Table of volume per atom and density for crystals that contain phosphorus

This table lists the volume per atom and density of 16 crystals that contain phosphorus, which I calculated with PET-OMAD-S in UPET 0.3.1. Note on the mean atomic mass: it is derived from the formula, not from the calculations.

\begin{tabular}{lrrr}
\hline
crystal & volume per atom (Å³) & mean atomic mass (u) & density (g/cm³) \\
\hline
AlGaIn5BP8 (Pm) & 22.07 & 58 & 4.370 \\
CdSnAsP (I2\_12\_12\_1) & 26.45 & 84 & 5.289 \\
Sr3VPO8 (R3m) & 13.24 & 36 & 4.562 \\
K10Au2AsP3 (P3m1) & 32.12 & 60 & 3.079 \\
AlIn3Sb2PN (Pmm2) & 24.56 & 82 & 5.577 \\
BaPtP (P2\_13) & 22.99 & 121 & 8.747 \\
B2PN (P-4m2) & 8.66 & 17 & 3.194 \\
Al2GaAs2P (Cm) & 21.96 & 51 & 3.837 \\
Zn3P2 (Pn-3m) & 17.74 & 52 & 4.832 \\
Ga6SbAs3P2 (Cm) & 22.63 & 69 & 5.056 \\
In2BP3 (Imm2) & 19.84 & 56 & 4.649 \\
ZrMoP2 (P-6m2) & 15.92 & 62 & 6.495 \\
In2AsP (P4/mmm) & 21.48 & 84 & 6.484 \\
Li6AsP (P-6m2) & 15.02 & 18 & 2.039 \\
Ga2InBi2P (I-4m2) & 29.13 & 117 & 6.681 \\
Al2In2P3N (Pmm2) & 19.81 & 49 & 4.092 \\
\hline
\end{tabular}

The volume per atom ranges from 8.66 Å³ for B2PN up to 32.12 Å³ for K10Au2AsP3. Most crystals with a larger volume per atom also come out with a higher mean atomic mass. Compare Al2GaAs2P with ZrMoP2. With 21.96 Å³ against 15.92 Å³, Al2GaAs2P has a larger volume per atom, yet its mean atomic mass of 51 u is lower than the 62 u of ZrMoP2.

Some of the crystals in this data set exist only on paper, and calculations like these do not show which of them can be made.